# Density, density of states near the Fermi level and mean nearest-neighbour distance of crystals that contain titanium

The table below lists the density, density of states near the Fermi level and mean nearest-neighbour distance of 8 crystals that contain titanium. All values were calculated with r2SCAN in VASP 6.6.1.

```
crystal      structure  density (g/cm³)  DOS within 0.2 eV of the Fermi level (states/eV per atom)  mean nearest-neighbour distance (Å)
ZrTi5            P-6m2              5.0                                                       0.88                               2.8680
TiRh3       Cu3Au type             10.6                                                       0.83                               2.7052
TiCu              Amm2              6.5                                                       0.94                               2.6141
HfTiNb2Si4         R3m              6.3                                                       0.57                               2.5697
TiTaMoC3          P3m1              9.4                                                       0.39                               2.1872
TiTa2NbN4         P2/m             11.1                                                       0.43                               2.1691
TiMoN2            Pmm2              7.3                                                       0.06                               2.1457
TiNb2CN2        I4/mmm              7.1                                                       0.33                               2.1275
```

On the whole, the mean nearest-neighbour distance tends to be larger where the density of states near the Fermi level is higher. TiCu and ZrTi5 go against this tendency. TiCu has the higher density of states near the Fermi level of the two (0.94 states/eV per atom against 0.88 states/eV per atom), but its mean nearest-neighbour distance (2.6141 Å) is smaller than that of ZrTi5 (2.8680 Å). The mean nearest-neighbour distance ranges from 2.1275 Å for TiNb2CN2 up to 2.8680 Å for ZrTi5.